### Crystals of space group P4/mmm that contain sulfur and their volumes per atom

Listed here are 10 crystals of space group P4/mmm that contain sulfur with their volumes per atom. The values come from calculations with PET-OMat-S, run in UPET 0.3.1. Only the formula is needed for the mean atomic mass, which is therefore not a result of the calculations.

```
crystal     volume per atom (Å³)  mean atomic mass (u)
Pb4Se3S                     29.3                 137.2
Sn3PbSe2S2                  27.0                  98.2
Sn2SeS                      26.4                  87.1
InTlSeS                     25.7                 107.6
Ca2SeS                      25.0                  47.8
GaTlSeS                     23.6                  96.3
AlTlSeS                     23.4                  85.6
LiBiS2                      21.8                  70.0
SeS                         20.1                  55.5
MgZnSeS                     18.8                  50.2
```

A larger volume per atom goes, on the whole, with a higher mean atomic mass. Ca2SeS runs against this tendency: its volume per atom of 25.0 Å³ is larger than that of LiBiS2 (21.8 Å³), yet its mean atomic mass, 47.8 u, is lower than the 70.0 u of LiBiS2. Replacing one element by the next in its group raises the volume per atom at each step: AlTlSeS 23.4 Å³, GaTlSeS 23.6 Å³, InTlSeS 25.7 Å³.